**Calculated c-axis product of resistivity and mean free path, Drude plasma energy and mean nearest-neighbour distance for crystals of two elements**

The table below lists the c-axis product of resistivity and mean free path, Drude plasma energy and mean nearest-neighbour distance of 8 crystals of two elements, all calculated with PBEsol in VASP 6.6.1.

| crystal | c-axis product of resistivity and mean free path (×10⁻¹⁶ Ω m²) | Drude plasma energy (eV) | mean nearest-neighbour distance (Å) |
|---|---|---|---|
| RuOs (P-6m2) | 4.45 | 8.418 | 2.6454 |
| PtTe (NiAs type) | 5.74 | 7.206 | 2.7862 |
| TaGe3 (I4/mmm) | 5.82 | 6.671 | 2.7220 |
| Rh3Mo (P-6m2) | 11.60 | 6.197 | 2.6693 |
| TiAl (WC type) | 11.95 | 4.702 | 2.8349 |
| Ti2O (CdI2 type) | 10.56 | 3.617 | 2.1119 |
| TiC (rock salt) | 24.07 | 3.586 | 2.1473 |
| ZrTi (P-6m2) | 25.33 | 3.136 | 2.9130 |

As a rule of thumb, the c-axis product of resistivity and mean free path runs against the Drude plasma energy here. A crystal whose Drude plasma energy is higher mostly has a c-axis product of resistivity and mean free path that is smaller. The tendency does not hold everywhere. Compared with Ti2O, Rh3Mo has a higher Drude plasma energy (6.197 eV against 3.617 eV) but a larger c-axis product of resistivity and mean free path (11.60 ×10⁻¹⁶ Ω m² against 10.56 ×10⁻¹⁶ Ω m²).